Listed below are 10 crystals that contain carbon with their density of states near the Fermi level and volume per atom, as computed with MS2 in VASP.

| crystal | DOS within 0.2 eV of the Fermi level (states/eV per atom) | volume per atom (Å³) |
|---|---|---|
| Ti5C2N3 (R-3m) | 0.31 | 9.7 |
| TiNbCN (P4/mmm) | 0.38 | 10.5 |
| TaNbWC3 (P3m1) | 0.39 | 10.8 |
| Cr2AlC (P6_3/mmc) | 0.62 | 10.8 |
| TaC (rock salt) | 0.30 | 11.0 |
| HfNbWC3 (P3m1) | 0.34 | 11.1 |
| TiMo2Si2C5 (R3m) | 0.43 | 11.8 |
| HfC (rock salt) | 0.13 | 12.3 |
| TiNbGeC (R3m) | 0.56 | 13.8 |
| ThC (rock salt) | 0.47 | 18.7 |

The volume per atom does not vary in any consistent way with the density of states near the Fermi level among these crystals. The density of states near the Fermi level is highest for Cr2AlC, at 0.62 states/eV per atom, and lowest for HfC, at 0.13 states/eV per atom.